A comparison of band gaps among crystals of space group P6_3mc that contain nitrogen

Using HSE06 calculations run in VASP 6.6.1, the band gaps were determined for 9 crystals of space group P6_3mc that contain nitrogen. The results are shown below. The crystal structures used here had been relaxed beforehand with r2SCAN. The mean atomic mass listed in the table is obtained from the formula, not from the calculations.

```
crystal   mean atomic mass (u)  band gap (eV)
AlIn3N4                   53.4           1.66
CuTeCN                    54.3           2.42
CuCSN                     30.4           3.19
AlGaInN3                  42.3           2.10
Ga4SbN3                   55.3           0.23
CuSeCN                    42.1           3.14
CuGeSN                    45.6           0.00
In4PN3                    66.5           0.47
CuCNO                     26.4           3.29
```

At 3.29 eV, the band gap of CuCNO is largest among these crystals, and at 0.00 eV, that of CuGeSN is smallest. The mean atomic mass and the band gap broadly move in opposite directions. Where the mean atomic mass is higher, the band gap is usually smaller. A counterexample is provided by CuTeCN, whose mean atomic mass of 54.3 u is higher than the 45.6 u of CuGeSN, while its band gap of 2.42 eV is larger than that of CuGeSN, which is 0.00 eV. Separating the table into the 4 crystals that contain carbon and the rest gives mean values of the band gap of 3.01 eV and 0.89 eV respectively.